Below are calculated values of density, minimum direct gap and maximum zone-centre phonon frequency without LO shift for 13 crystals of space group R-3m. The calculations used rev-vdW-DF2 in CP2K 2026.2.

```
crystal	density (g/cm³)	minimum direct gap (eV)	max. phonon at Γ, no LO shift (cm⁻¹)
Bi2Te3	7.4	0.30	138.44
Bi2Se3	7.3	0.19	175.01
Bi2Te2S	7.2	0.26	190.50
Bi2TeS2	6.9	0.92	232.12
Sc2Te2Se	5.1	0.97	255.89
Bi2S3	6.5	0.49	258.96
RbLuO2	6.5	0.32	500.71
YGaN2	6.4	1.67	572.70
LuAgO2	8.3	2.61	617.45
ScGaN2	5.6	2.68	626.13
GaAlN2	5.7	2.45	670.31
SrAs2C	3.0	0.70	1054.41
SrP2C	2.2	0.93	1256.94
```

The minimum direct gap is largest for ScGaN2, with 2.68 eV. It is smallest for Bi2Se3, with 0.19 eV. Where the maximum zone-centre phonon frequency without LO shift is higher, the minimum direct gap is mostly larger too. SrAs2C and YGaN2 do not fit the tendency. The maximum zone-centre phonon frequency without LO shift is 1054.41 cm⁻¹ for SrAs2C and 572.70 cm⁻¹ for YGaN2. The minimum direct gap is 0.70 eV for SrAs2C and 1.67 eV for YGaN2, so the minimum direct gap of SrAs2C is smaller. The mean minimum direct gap is 2.27 eV for the 3 crystals that contain gallium. It is 0.77 eV for the remaining ones.